In this example, 9 crystals of space group Fm-3m are compared. Their bulk modulus, longitudinal speed of sound and transverse speed of sound were calculated with r2SCAN, using GPAW 26.7.0. It should be kept in mind that the mean atomic mass follows from the formula and is not a result of the calculations.

```
crystal     bulk modulus (GPa)  mean atomic mass (u)  longitudinal speed of sound (km/s)  transverse speed of sound (km/s)
Cs2InAgBr6               26.69                  96.8                                 3.0                               1.5
Li6CdCl8                 31.10                  29.2                                 4.7                               2.7
CsRbCd2Br6               29.22                  92.3                                 3.2                               1.7
Cs2NaInCl6               23.45                  61.6                                 3.5                               2.0
Cd6Mo                    82.03                 110.1                                 3.9                               2.1
Rb2PtI6                  12.07                 125.3                                 2.0                               1.1
Cs2PtCl6                 13.05                  74.8                                 2.4                               1.3
Cs2SnI6                  10.22                 127.3                                 2.0                               1.1
Rh7W                    287.76                 113.0                                 6.2                               3.5
```

- For Rh7W, the bulk modulus is highest in the table, at 287.76 GPa. For Cs2SnI6, it is lowest, at 10.22 GPa.
- When the crystals are compared in pairs, the one with the higher longitudinal speed of sound usually also has the higher bulk modulus.
- An exception to this tendency is formed by Li6CdCl8 and Cd6Mo. The longitudinal speed of sound of Li6CdCl8 is higher (4.7 km/s against 3.9 km/s), yet its bulk modulus (31.10 GPa) is lower than that of Cd6Mo (82.03 GPa).
- A mean bulk modulus of 20.53 GPa is found for the 5 crystals that contain caesium, and one of 103.24 GPa for all the others.